Longitudinal speed of sound, bulk modulus and Poisson's ratio of crystals that contain silicon

This section reports calculated values of the longitudinal speed of sound, bulk modulus and Poisson's ratio for 7 crystals that contain silicon. All calculations were carried out in VASP at the r2SCAN level.

| crystal | structure | longitudinal speed of sound (km/s) | bulk modulus (GPa) | Poisson's ratio |
|---|---|---|---|---|
| TiSi2 | Fddd | 8.702 | 148.9 | 0.178 |
| Be2SiSnSbAs3 | P1 | 5.272 | 69.6 | 0.217 |
| ZrSiCN | P4/mmm | 8.826 | 211.5 | 0.205 |
| Be2SiSnSb2As2 | P1 | 5.017 | 65.0 | 0.219 |
| Mg2SiGeP4 | I-4 | 6.862 | 75.9 | 0.291 |
| BaSiF6 | R-3m | 4.829 | 64.5 | 0.301 |
| Si7Ge | P-43m | 8.191 | 94.7 | 0.215 |

The highest Poisson's ratio in the table belongs to BaSiF6 (0.301), whereas the lowest Poisson's ratio is found for TiSi2 (0.178). Ordering the crystals by bulk modulus shows that the Poisson's ratio mostly runs the other way. Those with a higher bulk modulus usually have a lower Poisson's ratio. Against this tendency, ZrSiCN has a higher bulk modulus than TiSi2 (211.5 GPa and 148.9 GPa) but a higher Poisson's ratio (0.205 and 0.178).